The table below lists the densities of states near the Fermi level of 10 crystals of space group P4/mmm that contain oxygen, calculated with MS2 in VASP. The structures used here come from an earlier relaxation with PBEsol, not with the method used for these values. The mean atomic mass column does not come from the calculations but from the chemical formula.

| crystal | DOS within 0.2 eV of the Fermi level (states/eV per atom) | mean atomic mass (u) |
|---|---|---|
| HfTaO4 | 0.730 | 71 |
| Hf2GaAgO6 | 0.412 | 63 |
| La2ScTiO6 | 0.390 | 47 |
| La2ScBiO6 | 0.364 | 63 |
| La2VCuO6 | 0.288 | 49 |
| La2TiGaO6 | 0.272 | 49 |
| La2VNiO6 | 0.237 | 48 |
| Ti2GaAgO6 | 0.228 | 37 |
| MgIn2GeO6 | 0.226 | 42 |
| ReMoO6 | 0.159 | 47 |

The lowest density of states near the Fermi level belongs to ReMoO6, at 0.159 states/eV per atom. The highest belongs to HfTaO4, at 0.730 states/eV per atom. On the whole, the density of states near the Fermi level tends to be higher where the mean atomic mass is higher. La2TiGaO6 and La2ScTiO6 go against this. The mean atomic mass of La2TiGaO6 is higher (49 u against 47 u), but its density of states near the Fermi level is lower than that of La2ScTiO6 (0.272 states/eV per atom against 0.390 states/eV per atom).